Each row of the table is one of 15 films with (110) faces. The columns give the surface energy and mean nearest-neighbour distance from MACE-MPA-0 calculations. MACE was used for all of them.

| crystal | crystal structure | film | surface energy (J/m²) | mean nearest-neighbour distance (Å) |
|---|---|---|---|---|
| Al2NiRh(110) | P4/mmm | 10.4 Å | 1.6 | 2.50 |
| Al2NiRu(110) | P4/mmm | 6.3 Å | 1.9 | 2.52 |
| Au(110) | bcc | 7.0 Å | 0.7 | 2.87 |
| FeSi(110) | CsCl type | 5.8 Å | 1.8 | 2.36 |
| Ta(110) | bcc | 4.6 Å | 2.2 | 2.75 |
| VCoSi(110) | half-Heusler | 11.5 Å | 2.1 | 2.31 |
| Ge2N2O(110) | Imm2 | 8.8 Å | 1.5 | 1.78 |
| Cd2As2O7(110) | C2/m | 5.5 Å | 0.4 | 1.82 |
| LaLuN2(110) | P4/mmm | 7.5 Å | 0.5 | 2.37 |
| MgSiP2(110) | I-42d | 8.1 Å | 0.9 | 2.29 |
| MgRh(110) | CsCl type | 10.9 Å | 1.5 | 2.69 |
| MgIn(110) | P4/mmm | 9.3 Å | 0.5 | 3.16 |
| InN(110) | rock salt | 16.5 Å | 1.4 | 2.30 |
| TiAlCoRh(110) | P4mm | 6.4 Å | 1.8 | 2.50 |
| GaAs(110) | zinc blende | 16.0 Å | 0.6 | 2.47 |

There is no clear tendency linking the surface energy to the mean nearest-neighbour distance here. The largest mean nearest-neighbour distance in the table is that of MgIn(110). The smallest is that of Ge2N2O(110).